Using the unnamed code, the band gaps of the 8 crystals of space group R3m that contain tellurium collected in this table were computed with r2SCAN+SOC. Structural relaxation had been carried out separately with PBEsol, prior to the calculations reported here. The column of mean atomic masses is derived from the formulas rather than computed.

```
crystal        band gap (eV)  mean atomic mass (u)
Al2TeC                   0.0                  48.4
ZnHgTeSe                 0.0                 118.1
Zn2Hg2TeSe2S             0.0                 106.2
Zn8Hg2Te4SeS5            0.0                  83.7
GeSnTeSe                 0.2                  99.5
Mg2Zn2TeSe3              0.8                  68.0
Mg2Zn2Te3Se              0.9                  80.1
ZnCdTe2                  1.0                 108.2
```

On average, crystals that contain mercury (3 of them) show a band gap of 0.0 eV, and the others one of 0.6 eV. No clear relation between the band gap and the mean atomic mass is apparent in this table.